For 13 point defects in crystals that contain titanium, the change in volume per atom and distance to the site's neighbours below were computed with MACE-MPA-0 using MACE 0.3.16.

| crystal | crystal structure | defect | change in volume (%) | mean distance to neighbours (Å) |
|---|---|---|---|---|
| BaTiO3 | R3m | H-doped, cell of 35 atoms | 0.117 | 2.20 |
| TiSi | Pnma | 12.5% Ge | 1.161 | 2.61 |
| Sc3TiN4 | Pm-3m | Pb-doped, cell of 32 atoms | 3.732 | 2.45 |
| Ti2C | Fd-3m | 12.5% B | 0.876 | 2.17 |
| LaTiSi2 | Pmc2_1 | 25% Nb | -0.075 | 2.68 |
| Hf3TiN4 | Pmmm | Zr-doped, cell of 32 atoms | 0.374 | 2.28 |
| TiNiSi | Pnma | Ge-doped, cell of 24 atoms | 0.780 | 2.53 |
| HfTi3Si8 | Amm2 | Zn-doped, cell of 36 atoms | 0.067 | 2.80 |
| Ti3Sn3N8 | P-6 | 6.25% C | 1.010 | 1.92 |
| ZrTiO4 | I-4m2 | Si-doped, cell of 30 atoms | -2.489 | 1.85 |
| Ti4AlGaC2 | P-6m2 | Si-doped, cell of 32 atoms | 2.996 | 2.34 |
| Hf2Ti3N5 | C2/m | O-doped, cell of 30 atoms | 0.536 | 2.30 |
| TiAl6W | P4/mmm | Mo-doped, cell of 32 atoms | 0.257 | 2.77 |

Pb-doped Sc3TiN4 has the largest change in volume per atom in the table, 3.732 %, and Si-doped ZrTiO4 the smallest, -2.489 %. The distance to the site's neighbours does not follow the change in volume per atom in any clear way here.